The table lists 10 crystals of two elements with their mean nearest-neighbour distance and density. We calculate all values with CHGNet 0.3.0 in the chgnet package.

```
crystal              mean nearest-neighbour distance (Å)  density (g/cm³)
In3Pt2 (P-3m1)                                     2.796             11.6
NiCu3 (Cu3Au type)                                 2.532              9.0
Co6Cu (R-3m)                                       2.466              9.0
Ga2O3 (R-3)                                        1.940              5.9
AlCo (WC type)                                     2.444              5.8
TiAl (P4/mmm)                                      2.769              3.8
MgO (rock salt)                                    2.128              3.5
BN (wurtzite)                                      1.568              3.5
LiI (wurtzite)                                     2.798              3.3
K2Te (antifluorite)                                3.578              2.4
```

K2Te shows the lowest density, 2.4 g/cm³. In3Pt2 shows the highest, 11.6 g/cm³. We find no clear link between the mean nearest-neighbour distance and the density in these crystals.